Calculated volume per atom, elastic constant C11 and shear modulus of crystals of four elements

This table brings together the volume per atom, elastic constant C11 and shear modulus of 10 crystals of four elements. The numbers come from calculations with SevenNet-0 in SevenNet. The mean atomic mass in the table is not a calculated result but follows directly from each formula.

| crystal | structure | volume per atom (Å³) | C11 (GPa) | shear modulus (GPa) | mean atomic mass (u) |
|---|---|---|---|---|---|
| HfTiPb2O6 | Fm-3m | 13.40 | 287.8 | 58 | 73.7 |
| Sr2WTeO8 | I-4 | 15.45 | 102.7 | 25 | 51.2 |
| Ca2IrSnO6 | P4/mmm | 12.96 | 236.4 | 51 | 48.7 |
| Mg2GeSnO6 | R3 | 10.90 | 285.5 | 72 | 33.6 |
| Mg4SiSnO8 | F-43m | 10.72 | 215.6 | 71 | 26.6 |
| ZrNbPb2O6 | P4/mmm | 14.44 | 232.7 | 58 | 69.5 |
| AlGa4SbAs4 | R3m | 24.83 | 87.8 | 23 | 72.7 |
| Ba2LiScO4 | P4/mmm | 17.75 | 161.5 | 39 | 48.8 |
| ScAl2GaN4 | P3m1 | 11.83 | 291.2 | 78 | 28.1 |
| La3Si2N3O4 | I-4m2 | 12.03 | 293.1 | 94 | 48.2 |

At the top of the range, the shear modulus of La3Si2N3O4 is highest, at 94 GPa. At the bottom sits AlGa4SbAs4, with 23 GPa. Crystals with a higher shear modulus mostly have a higher elastic constant C11 as well, though the trend is not strict. An exception to this trend shows up with Mg4SiSnO8 and Ca2IrSnO6. Although Mg4SiSnO8 has the higher shear modulus of the two (71 GPa against 51 GPa), its elastic constant C11 is lower, at 215.6 GPa against 236.4 GPa. Not every crystal here is known to be makeable. Calculations of this kind can't settle that, and some exist only on paper.